Calculations with MACE-MPA-0 in MACE 0.3.16 gave the maximum zone-centre phonon frequency without LO shift, bulk modulus and shear modulus shown here. The set covers 8 crystals of space group P4/mmm. Mean atomic mass comes from the formula, not from the calculations.

```json
[
  {"crystal": "Ta5Nb2Ru7", "max. phonon at Γ, no LO shift (cm⁻¹)": 173.7, "bulk modulus (GPa)": 206.3, "mean atomic mass (u)": 128, "shear modulus (GPa)": 61.6},
  {"crystal": "FePt", "max. phonon at Γ, no LO shift (cm⁻¹)": 198.4, "bulk modulus (GPa)": 207.7, "mean atomic mass (u)": 125, "shear modulus (GPa)": 87.7},
  {"crystal": "Ni2PdPt", "max. phonon at Γ, no LO shift (cm⁻¹)": 222.8, "bulk modulus (GPa)": 199.6, "mean atomic mass (u)": 105, "shear modulus (GPa)": 80.4},
  {"crystal": "BaPbSO2", "max. phonon at Γ, no LO shift (cm⁻¹)": 357.8, "bulk modulus (GPa)": 48.7, "mean atomic mass (u)": 82, "shear modulus (GPa)": 27.3},
  {"crystal": "Zn3Ni2Cu", "max. phonon at Γ, no LO shift (cm⁻¹)": 224.8, "bulk modulus (GPa)": 132.2, "mean atomic mass (u)": 63, "shear modulus (GPa)": 48.4},
  {"crystal": "Ba4Zr2HfSnO12", "max. phonon at Γ, no LO shift (cm⁻¹)": 757.3, "bulk modulus (GPa)": 147.2, "mean atomic mass (u)": 61, "shear modulus (GPa)": 87.1},
  {"crystal": "V2MnCo", "max. phonon at Γ, no LO shift (cm⁻¹)": 296.3, "bulk modulus (GPa)": 197.9, "mean atomic mass (u)": 54, "shear modulus (GPa)": 63.7},
  {"crystal": "Sr3Fe2CuO6", "max. phonon at Γ, no LO shift (cm⁻¹)": 421.6, "bulk modulus (GPa)": 92.8, "mean atomic mass (u)": 45, "shear modulus (GPa)": 53.7}
]
```

Of all entries, Ba4Zr2HfSnO12 shows the highest maximum zone-centre phonon frequency without LO shift, 757.3 cm⁻¹. At the other end is Ta5Nb2Ru7, with 173.7 cm⁻¹. In most cases, where the maximum zone-centre phonon frequency without LO shift is higher, the mean atomic mass is lower. Compare BaPbSO2 and Zn3Ni2Cu. BaPbSO2 has the higher maximum zone-centre phonon frequency without LO shift, 357.8 cm⁻¹ against 224.8 cm⁻¹. Its mean atomic mass, 82 u, is still higher than the 63 u of Zn3Ni2Cu. Ni2PdPt and Zn3Ni2Cu nearly match in maximum zone-centre phonon frequency without LO shift (222.8 cm⁻¹, 224.8 cm⁻¹). In mean atomic mass they are well apart (105 u, 63 u).